## Results for crystals that contain tellurium: formation energy, volume per atom and density

Calculated with PBEsol in GPAW, the formation energy, volume per atom and density of 18 crystals that contain tellurium are collected in the table below. The mean atomic mass is not a calculated result but follows from the formula.

```
crystal       structure  mean atomic mass (u)  formation energy (eV/atom)  volume per atom (Å³)  density (g/cm³)
NaAlTeS            Pmm2                    52                       -0.82                 27.95              3.1
GaAgTe2            Aem2                   108                       -0.20                 29.94              6.0
In6Te7           P2_1/m                   122                       -0.24                 29.87              6.8
Pb4TeSeS2          Cmmm                   137                       -0.46                 28.23              8.1
AlGa2In3Te6          Cm                   106                       -0.26                 26.76              6.6
MoTeO6             P4mm                    40                       -1.39                 13.53              4.9
ZnCd3Te4          Pm-3m                   114                       -0.21                 25.84              7.3
Al2TeS2          I4_1md                    49                       -0.86                 24.90              3.3
Sn4Te2SeS          P2/m                   105                       -0.35                 27.72              6.3
KAlTe2             P3m1                    80                       -0.44                 38.11              3.5
Cu3SbTe4          Pm-3m                   103                        0.21                 22.80              7.5
Ba2Sn2Te3Se3         Cm                   113                       -0.80                 33.54              5.6
NaGaTe2          I4/mcm                    87                       -0.57                 27.62              5.2
Cs2TeI6           Fm-3m                   128                       -1.06                 43.49              4.9
GaIn2Te3           C2/m                   114                       -0.26                 27.46              6.9
BaAl2Te4           I422                   100                       -0.85                 34.01              4.9
MgTe           wurtzite                    76                       -0.82                 33.33              3.8
Ge3SnTe4          Pm-3m                   106                       -0.12                 26.94              6.5
```

In most pairs, the crystal with the higher formation energy also has the higher density. GaAgTe2 and Pb4TeSeS2 run against this tendency: GaAgTe2 has the higher formation energy (-0.20 eV/atom against -0.46 eV/atom), yet its density is lower, 6.0 g/cm³ against 8.1 g/cm³. At 0.21 eV/atom, the formation energy of Cu3SbTe4 is the highest in the set, and at -1.39 eV/atom, that of MoTeO6 is the lowest.